Calculations with PET-OMAD-S in UPET give the elastic constant C44 and Debye temperature of the 14 crystals that contain aluminium collected in the table.

| crystal | structure | C44 (GPa) | elastic Debye temperature (K) |
|---|---|---|---|
| BaAlGa | P-6m2 | 22 | 239.2 |
| Mg4AlSb | R-3m | 24 | 342.1 |
| Al2AsP | I-42d | 51 | 423.9 |
| HfAl3 | I4/mmm | 87 | 455.9 |
| AlGa3P3N | R3m | 49 | 466.1 |
| NbAl2Ru3 | P4/mmm | 103 | 494.5 |
| Zr5Al2C3 | R-3m | 84 | 502.3 |
| TiAl | P4/mmm | 110 | 522.5 |
| NbAl3 | I4/mmm | 84 | 565.4 |
| InAlN2 | P4/nmm | 138 | 652.7 |
| TiAlN2 | I-42d | 109 | 671.1 |
| ScAlInN3 | P3m1 | 103 | 675.7 |
| Al4PN3 | P-43m | 99 | 701.3 |
| Sc8AlInN10 | R-3m | 122 | 788.6 |

The Debye temperature ranges from 239.2 K for BaAlGa to 788.6 K for Sc8AlInN10. Crystals with a higher Debye temperature mostly have a higher elastic constant C44 as well. An exception is Al4PN3: its Debye temperature is higher than that of TiAl (701.3 K against 522.5 K), yet its elastic constant C44 is lower (99 GPa against 110 GPa). NbAl3 and NbAl2Ru3 also run against the tendency. Although the Debye temperature of NbAl3 is higher (565.4 K, compared with 494.5 K for NbAl2Ru3), its elastic constant C44 is lower, at 84 GPa as opposed to 103 GPa. If we separate the 3 crystals that contain indium from the rest, we find a mean Debye temperature of 705.7 K for them and of 489.5 K for the others.